## Crystals of space group P-3m1 that contain carbon: calculated density of states near the Fermi level, lattice parameter a and formation energy

We calculated the density of states near the Fermi level, lattice parameter a and formation energy of 7 crystals of space group P-3m1 that contain carbon with rev-vdW-DF2 in CP2K, and the table collects the results.

| crystal | DOS within 0.2 eV of the Fermi level (states/eV per atom) | a (Å) | formation energy (eV/atom) |
|---|---|---|---|
| Zr3C2 | 0.5 | 3.334 | -0.8379 |
| Zr2TiC3 | 0.2 | 3.254 | -0.9436 |
| Zr2HfC3 | 0.1 | 3.313 | -1.0480 |
| Ta3C2 | 0.6 | 3.118 | -0.6536 |
| Ti3C2 | 0.7 | 3.082 | -0.8367 |
| Zr2TaC3 | 0.3 | 3.263 | -0.9552 |
| Nb3C2 | 0.6 | 3.150 | -0.5833 |

Comparing any two crystals, the one with the higher density of states near the Fermi level usually has the higher formation energy too. The tendency does not hold for Ti3C2 and Nb3C2. Although Ti3C2 has the higher density of states near the Fermi level, 0.7 states/eV per atom compared with 0.6 states/eV per atom, its formation energy of -0.8367 eV/atom is lower than the -0.5833 eV/atom of Nb3C2. A mean formation energy of -0.9462 eV/atom holds for the 4 crystals that contain zirconium, against -0.6912 eV/atom for the rest.